This table gives calculated values of the elastic constant C11, Debye temperature and longitudinal speed of sound for 12 crystals with the rock-salt structure. The calculations used PBE and were carried out in SIESTA 5.4.2. Unlike the other quantities, the mean atomic mass is determined by the formula alone and was not calculated.

```
crystal  C11 (GPa)  elastic Debye temperature (K)  mean atomic mass (u)  longitudinal speed of sound (km/s)
GaN          317.2                            689                  41.9                                 7.4
YN           313.2                            612                  51.5                                 7.4
TiP          320.0                            584                  39.4                                 7.6
ScP          220.5                            541                  38.0                                 7.4
HfN          580.6                            490                  96.2                                 6.0
SrO          185.2                            455                  51.8                                 6.0
YP           204.9                            434                  59.9                                 6.2
YAs          185.5                            352                  81.9                                 5.2
KH            29.8                            315                  20.1                                 4.5
YSb          148.6                            261                 105.3                                 4.3
SnTe         125.9                            226                 123.2                                 3.7
CsF           47.2                            176                  76.0                                 3.0
```

The Debye temperature and the elastic constant C11 vary largely in the same direction: a higher Debye temperature usually coincides with a higher elastic constant C11. One deviation concerns YN and HfN. The Debye temperature is higher for YN, at 612 K against 490 K, but the elastic constant C11 of YN, 313.2 GPa, is lower than that of HfN, 580.6 GPa. Among the crystals in the table, HfN has the highest elastic constant C11, at 580.6 GPa, and KH has the lowest elastic constant C11, at 29.8 GPa.